### Crystals that contain zinc, calculated minimum direct gaps

The minimum direct gaps below were calculated for 12 crystals that contain zinc with HSE06, using VASP. All crystal structures had first been relaxed with r2SCAN. Unlike the other columns, mean atomic mass is taken from the formula rather than calculated.

```
crystal       structure  minimum direct gap (eV)  mean atomic mass (u)
MgZn3Te2Se2        P3m1                     1.44                 79.20
Zn3HgTe2Se2        P3m1                     0.45                101.23
Zn2Pb2SeS3         P3m1                     1.83                 90.04
ZnInSbTe            R3m                     0.95                107.39
ZnAlPS              R3m                     3.14                 38.85
Zn2PN3           Cmc2_1                     4.99                 33.96
ZnAs               Pbca                     1.42                 70.15
MgZnTe2            P3m1                     2.24                 86.22
ZnCu2GeSe2S2     Pmn2_1                     1.50                 60.90
Zn2TeSe             R3m                     1.52                 84.33
Zn2CdHg3Se6        P3m1                     0.60                109.90
Zn3Be2TeS4          R3m                     2.37                 47.00
```

By and large, the crystals with the higher mean atomic mass are those with the smaller minimum direct gap. Compare Zn2Pb2SeS3 with ZnAs. With 90.04 u, Zn2Pb2SeS3 has the higher mean atomic mass (against 70.15 u), yet its minimum direct gap of 1.83 eV is larger than the 1.42 eV of ZnAs. The largest minimum direct gap belongs to Zn2PN3 (4.99 eV), the smallest to Zn3HgTe2Se2 (0.45 eV).